The following table contains calculated values: the formation energies of 8 crystals of space group P-3m1, obtained with PBEsol in VASP 6.6.1. Unlike the other columns, the mean atomic mass is not calculated but taken from the formula.

```
crystal,mean atomic mass (u),formation energy (eV/atom)
TiSi2O6,22,-2.1691
ZrHf,135,0.0103
Hg6Te5Se,160,-0.0658
GaIn3Cu4O8,50,-1.2070
Cd5PbSe6,104,-0.4817
Ta2NbSiC2,84,-0.5168
Zn6Te5Se,92,-0.1950
PtIr,194,0.0997
```

The formation energy ranges from -2.1691 eV/atom for TiSi2O6 to 0.0997 eV/atom for PtIr. A tendency can be seen in the table: a higher mean atomic mass mostly comes with a higher formation energy. Hg6Te5Se and ZrHf form an exception: with mean atomic mass values of 160 u and 135 u, the formation energy of Hg6Te5Se (-0.0658 eV/atom) is lower than that of ZrHf (0.0103 eV/atom).